### Defect formation energy, outward shift of the neighbours, maximum gap near the Fermi level and maximum shift of a host atom of oxygen vacancies

For 15 oxygen vacancies, the defect formation energy, outward shift of the neighbours, maximum gap near the Fermi level and maximum shift of a host atom were calculated with PBEsol in VASP 6.6.1. The results are listed in the table below.

| crystal | crystal structure | defect | defect formation energy (eV) | mean outward shift of neighbours (Å) | max. gap near the Fermi level (eV) | max. shift of a host atom (Å) |
|---|---|---|---|---|---|---|
| Zn5CdO6 | R3 | O vacancy (site 2 of 4), cell of 23 atoms | 3.3 | -0.19 | 0.84 | 0.45 |
| MgZn5O6 | P3m1 | O vacancy (site 4 of 6), cell of 35 atoms | 3.8 | -0.23 | 1.24 | 0.31 |
| Na2LiN3O6 | Imm2 | O vacancy (site 1 of 2), cell of 23 atoms | 2.9 | -0.34 | 1.36 | 0.43 |
| SiSn3O8 | Cmmm | O vacancy (next to 3 Sn), cell of 23 atoms | 4.2 | -0.10 | 1.48 | 0.18 |
| Mg2Zn3O5 | Imm2 | O vacancy (site 1 of 3), cell of 29 atoms | 4.8 | -0.10 | 1.65 | 0.25 |
| Ti3N2O3 | Cmcm | O vacancy (3-fold site), cell of 47 atoms | 5.0 | 0.25 | 1.81 | 0.32 |
| SnO2 | P3_221 | O vacancy, cell of 26 atoms | 0.1 | -0.26 | 1.94 | 0.39 |
| RbNaH2O2 | Pm | O vacancy (6-fold site), cell of 35 atoms | 3.7 | -1.07 | 2.41 | 1.07 |
| Sc2Si2O7 | C2/m | O vacancy (site 3 of 3), cell of 32 atoms | 5.9 | -0.21 | 2.45 | 0.22 |
| TiO2 | P6_222 | O vacancy, cell of 26 atoms | 6.1 | -0.16 | 2.71 | 0.34 |
| MgAlGaO4 | R3m | O vacancy (next to 1 Ga and 3 Mg), cell of 27 atoms | 5.6 | -0.15 | 2.71 | 0.70 |
| ZnN2O6 | Pa-3 | O vacancy, cell of 35 atoms | 1.5 | -0.10 | 2.82 | 0.27 |
| SnSiO4 | Pc | O vacancy (site 3 of 4), cell of 23 atoms | 3.4 | -0.13 | 3.05 | 0.50 |
| Al2SiO5 | Pnma | O vacancy (next to 1 Si), cell of 31 atoms | 6.3 | -0.25 | 3.73 | 0.25 |
| CaSO4 | Cmcm | O vacancy (site 2 of 2), cell of 35 atoms | 3.1 | -0.20 | 5.30 | 0.21 |

No crystal in the table exceeds the maximum gap near the Fermi level of the O vacancy in CaSO4, which is 5.30 eV, and none falls below that of the O vacancy in Zn5CdO6, which is 0.84 eV. Here the maximum gap near the Fermi level and the defect formation energy do not vary together in any recognizable way.